The Poisson's ratio, shear modulus, elastic constant C11 and transverse speed of sound of 8 crystals of three elements have been calculated with PET-OMat-S, using UPET. The results are collected in the following table.

| crystal | Poisson's ratio | shear modulus (GPa) | C11 (GPa) | transverse speed of sound (km/s) |
|---|---|---|---|---|
| Ni2HgSi (P4/mmm) | 0.3653 | 39.12 | 209.8 | 1.917 |
| MoSnO4 (I4_1md) | 0.3305 | 74.07 | 386.7 | 3.435 |
| HfSnS4 (P-4m2) | 0.2339 | 25.70 | 83.5 | 2.283 |
| MnNi2O4 (spinel) | 0.4515 | 14.95 | 160.9 | 1.678 |
| Ti2MnIr (P4/mmm) | 0.2927 | 98.00 | 358.1 | 3.110 |
| TiMoN (I4_1md) | 0.3357 | 75.24 | 386.7 | 3.272 |
| Mn2TeS (P3m1) | 0.3651 | 9.80 | 46.5 | 1.528 |
| NbWSi2 (R-3m) | 0.3253 | 63.50 | 248.2 | 2.751 |

Where the elastic constant C11 is higher, the transverse speed of sound is mostly higher too. One exception is given by Ni2HgSi, whose elastic constant C11 (209.8 GPa) is higher than that of HfSnS4 (83.5 GPa) while its transverse speed of sound (1.917 km/s) is lower than that of HfSnS4 (2.283 km/s).